**Maximum zone-centre phonon frequency without LO shift, volume per atom and minimum optical phonon frequency of crystals that contain magnesium**

For 13 crystals that contain magnesium we computed the maximum zone-centre phonon frequency without LO shift, volume per atom and minimum optical phonon frequency with PBE in VASP, and the results are collected in the table.

```
crystal	structure	max. phonon at Γ, no LO shift (cm⁻¹)	volume per atom (Å³)	min. optical phonon at Γ (cm⁻¹)
Mg3CdF8	Pm-3m	473.20	11.271	-173
La2MgTiO6	R-3	691.22	12.397	-40
MgAuP	Pnma	323.14	17.942	-33
MgZnO2	P4/nmm	501.91	9.908	13
MgPbTeSe	P3m1	257.47	37.598	30
Mg2In2O5	P6_3/mmc	648.77	13.389	38
MgCd2SeS2	P3m1	345.49	26.286	40
Mg2ZnCdS4	Pm	346.61	23.047	54
Li2MgCd	Heusler	320.39	18.742	130
MgZn3O4	I-42m	520.03	12.329	135
Mg4SiGe	P4/mmm	326.11	21.703	135
Li2MgIn	Heusler	323.48	18.903	141
MgAl2O4	R3m	751.76	9.671	217
```

Among these crystals, MgAl2O4 has the smallest volume per atom, 9.671 Å³, while MgPbTeSe has the largest volume per atom, 37.598 Å³. A smaller volume per atom is usually found in the crystals with a higher maximum zone-centre phonon frequency without LO shift, although not in every case. The tendency does not hold for MgCd2SeS2 and Li2MgCd. The maximum zone-centre phonon frequency without LO shift of MgCd2SeS2 is higher, 345.49 cm⁻¹ compared with 320.39 cm⁻¹, but its volume per atom, 26.286 Å³, is larger than that of Li2MgCd, 18.742 Å³. The mean volume per atom is 11.539 Å³ among the 5 crystals that contain oxygen and 21.936 Å³ among the rest.

When reading the phonon frequencies below, treat any negative entry as an imaginary frequency, which tells us that the structure is not stable as it stands.